Here are 21 crystals that contain aluminium with their formation energies. The values were calculated with PBEsol, using Quantum ESPRESSO 7.5. The mean atomic mass is fixed by the formula, so it is not something the calculations produced.

```
crystal        structure  formation energy (eV/atom)  mean atomic mass (u)
Al6GaBN8           F-43m                     −1.2268                  22.2
TiAlN2             P-4m2                     −1.3140                  25.7
YScAl4N6              Cm                     −1.5588                  27.2
Al3AsN2             Imm2                     −0.9051                  30.6
Sr4Al6O13          I-43m                     −3.0517                  31.3
Al5GaP6             P3m1                     −0.5473                  32.5
TiAl8NiCu2          P422                     −0.1724                  37.5
Al2AsP            Pmc2_1                     −0.5003                  40.0
LiAl2Ru          Heusler                     −0.4697                  40.5
Al6CoNiRu           P3m1                     −0.3136                  42.3
AlCu              P4/nmm                     −0.1456                  45.3
Ti3Al4Co3Cu2        C222                     −0.1572                  46.3
Al5Ga2InAs6N2         Pm                     −0.3942                  54.2
AlPd2Si2           P-3m1                     −0.4098                  59.2
Al3GaSe6              Cm                     −0.7130                  62.4
AlNiCuRh            P4mm                     −0.2318                  63.0
TiAl3WSn            Fdd2                      0.0380                  71.9
ZrAlPd2          Heusler                     −0.8245                  82.8
Al3In2Sb5           Imm2                     −0.0945                  91.9
TaAl                C2/m                     −0.1123                 104.0
Al2Ga3Bi2Sb3         R3m                     −0.0237                 104.6
```

The formation energy ranges from −3.0517 eV/atom for Sr4Al6O13 up to 0.0380 eV/atom for TiAl3WSn. As a rough guide, the crystals whose mean atomic mass is higher are mostly also the ones whose formation energy is higher. Compare ZrAlPd2 with TiAl8NiCu2: the mean atomic mass is 82.8 u for ZrAlPd2 and 37.5 u for TiAl8NiCu2, so ZrAlPd2 has the higher mean atomic mass. Even so, its formation energy of −0.8245 eV/atom is lower than the −0.1724 eV/atom of TiAl8NiCu2. Likewise, Al3GaSe6 has a higher mean atomic mass than Al6CoNiRu (62.4 u and 42.3 u), but the formation energy of Al3GaSe6 is lower than that of Al6CoNiRu, with −0.7130 eV/atom against −0.3136 eV/atom.